## Calculated elastic constant C12 and transverse speed of sound of crystals that contain cadmium

Using MACE with MACE-MPA-0, elastic constant C12 and transverse speed of sound were computed for 8 crystals that contain cadmium, and these values make up the table below. Mean atomic masses need no calculation of this kind, since they follow from the formula.

```
crystal             structure  mean atomic mass (u)  C12 (GPa)  transverse speed of sound (km/s)
Mg2ZnCdO4               P-4m2                    36       52.3                               2.8
MgCdS2                  P-3m1                    50       60.5                               2.3
ZrCdO3       cubic perovskite                    50       93.5                               2.8
CdPbO3       cubic perovskite                    74       42.4                               1.9
ZnCd2Se3                 P3m1                    88       32.3                               1.7
Zn4Cd3HgSe8               R3m                    89       32.9                               1.8
Cd5Te4Se                I-4m2                   115       17.9                               1.5
CdPb2Se3                P-3m1                   127       38.3                               1.5
```

Elastic constant C12 and transverse speed of sound tend to move together here, a higher elastic constant C12 mostly coming with a higher transverse speed of sound. Against the tendency, CdPb2Se3 combines a higher elastic constant C12 than ZnCd2Se3 (38.3 GPa against 32.3 GPa) with a transverse speed of sound that is lower (1.5 km/s against 1.7 km/s). Reading down the column, ZrCdO3 has the highest elastic constant C12, 93.5 GPa, and Cd5Te4Se the lowest, 17.9 GPa. Among the crystals, 4 contain selenium. Their mean elastic constant C12 is 30.3 GPa, while that of the others is 62.2 GPa.